Mean nearest-neighbour distance and surface energy computed for films that contain nitrogen

Calculated quantities: mean nearest-neighbour distance and surface energy. Set: 15 films that contain nitrogen. Method: SevenNet-l3i5. Program: SevenNet.

| crystal | crystal structure | film | mean nearest-neighbour distance (Å) | surface energy (J/m²) |
|---|---|---|---|---|
| Ti2VCN2(11-20) | P3m1 | 4.4 Å | 1.956 | 2.73 |
| InN(11-20) | wurtzite | 5.4 Å | 2.113 | 1.22 |
| ZnSiN2(11-20) | R3m | 7.6 Å | 1.774 | 1.09 |
| YN(001) | rock salt | 7.4 Å | 2.394 | 0.95 |
| Zr5CN4(110) | I4/mmm | 9.2 Å | 2.220 | 1.26 |
| TaWN2(11-20) | P3m1 | 6.1 Å | 1.982 | 1.00 |
| CrWN2(110) | I4mm | 7.8 Å | 1.947 | 1.67 |
| HfTiN2(010) | Pmmn | 8.8 Å | 2.116 | 1.42 |
| GaAlN2(11-20) | P3m1 | 9.4 Å | 1.878 | 1.92 |
| Sc3GaIn2N6(100) | C2/m | 4.8 Å | 2.143 | 1.73 |
| AlNO4(100) | I-4 | 6.9 Å | 1.412 | -0.59 |
| HfTi2CN2(10-10) | P-3m1 | 10.7 Å | 2.073 | 2.51 |
| Al5GaN6(10-10) | P31m | 4.7 Å | 1.842 | 2.30 |
| ScInN2(010) | C2/m | 8.1 Å | 2.184 | 1.75 |
| Zr2HfN3(001) | Immm | 9.7 Å | 2.220 | 2.14 |

Sorting the entries by surface energy does not produce any recognizable order in mean nearest-neighbour distance. Averaged over the 3 crystals that contain titanium, the surface energy is 2.22 J/m². Averaged over the rest, it is 1.37 J/m². The largest value of surface energy is found for Ti2VCN2(11-20), the smallest for AlNO4(100). The two values are 2.73 J/m² and -0.59 J/m².